### Computed volume per atom, elastic constant C44 and shear modulus for crystals with the fcc structure

We calculated the volume per atom, elastic constant C44 and shear modulus of 15 crystals with the fcc structure using PET-OMat-S as implemented in UPET 0.3.1. The table below collects the values.

| crystal | volume per atom (Å³) | C44 (GPa) | shear modulus (GPa) |
|---|---|---|---|
| Rb | 91.39 | 2.8 | 2.0 |
| Sr | 54.86 | 10.5 | 5.5 |
| Li | 20.09 | 11.8 | 6.3 |
| Y | 32.33 | 25.5 | 16.4 |
| Er | 30.41 | 28.1 | 18.6 |
| Zr | 23.19 | 37.2 | 27.1 |
| Ge | 19.32 | 37.8 | 28.2 |
| Hf | 22.40 | 60.7 | 39.1 |
| Pt | 15.63 | 79.7 | 46.1 |
| Ni | 10.76 | 128.3 | 93.1 |
| Mn | 11.18 | 134.4 | 60.4 |
| Co | 10.87 | 144.3 | 97.3 |
| Fe | 10.33 | 168.4 | 99.3 |
| Rh | 14.04 | 168.8 | 141.7 |
| Ir | 14.52 | 252.3 | 214.3 |

Broadly, the crystals with the higher elastic constants C44 were also those with the higher shear moduli. One exception was Mn compared with Ni. Its elastic constant C44 was higher, at 134.4 GPa versus 128.3 GPa, but its shear modulus, at 60.4 GPa, was lower than the 93.1 GPa of Ni.